**Crystals that contain strontium: band gap, Debye temperature, mean nearest-neighbour distance and effective hole mass**

For 8 crystals that contain strontium, the band gap, Debye temperature, mean nearest-neighbour distance and effective hole mass given here were calculated with LDA, using VASP.

```
crystal,structure,band gap (eV),elastic Debye temperature (K),mean nearest-neighbour distance (Å),hole mass (mₑ)
SrCaO2,R-3m,3.1,539.7,2.427,0.792
SrTe,rock salt,1.4,216.8,3.270,0.311
BaSrTiSnO6,Pmmm,2.8,582.3,2.129,1.049
BaSrZr2O6,Fm-3m,3.2,569.8,2.238,1.177
SrS,rock salt,2.1,346.2,2.957,0.472
SrCaS2,R-3m,2.0,397.4,2.847,0.460
SrSe,rock salt,1.9,275.7,3.067,0.379
BaSr2Al3Si3H3,R3,0.5,436.1,2.112,0.535
```

The Debye temperature ranges from 216.8 K for SrTe to 582.3 K for BaSrTiSnO6. Crystals with a higher Debye temperature mostly also have a larger effective hole mass. For BaSrTiSnO6 (Debye temperature 582.3 K, effective hole mass 1.049 mₑ) and BaSrZr2O6 (Debye temperature 569.8 K, effective hole mass 1.177 mₑ), the tendency fails: the higher Debye temperature belongs to BaSrTiSnO6, yet its effective hole mass is smaller. Averaged over the 3 crystals that contain oxygen, the Debye temperature is 563.9 K, compared with 334.4 K for the rest. For SrS 346.2 K, SrSe 275.7 K, SrTe 216.8 K, where a single element moves down its group, the Debye temperature falls from each crystal to the next. Measured band gaps are usually larger than those obtained with LDA.